The following table covers 8 crystals that contain molybdenum and gives their product of resistivity and mean free path and Young's modulus as calculated with PBEsol in the unnamed plane-wave code.

| crystal | structure | resistivity × mean free path (×10⁻¹⁶ Ω m²) | Young's modulus (GPa) |
|---|---|---|---|
| W3Mo | Fm-3m | 7.994 | 386 |
| MoSiC2 | R3m | 18.853 | 257 |
| Ti3Al2Mo | P-3m1 | 40.397 | 181 |
| Al4CuMo | I4/mmm | 23.850 | 177 |
| Nb2Mo | I4/mmm | 5.886 | 168 |
| Ti3MoSi2 | P-3m1 | 12.829 | 145 |
| Ti3MoGe2 | P-3m1 | 13.147 | 122 |
| Ti3Cu2Mo | P-3m1 | 10.010 | 110 |

The table shows no clear relation between the Young's modulus and the product of resistivity and mean free path. Ti3Al2Mo has the largest product of resistivity and mean free path in the table, at 40.397 ×10⁻¹⁶ Ω m², and Nb2Mo the smallest, at 5.886 ×10⁻¹⁶ Ω m².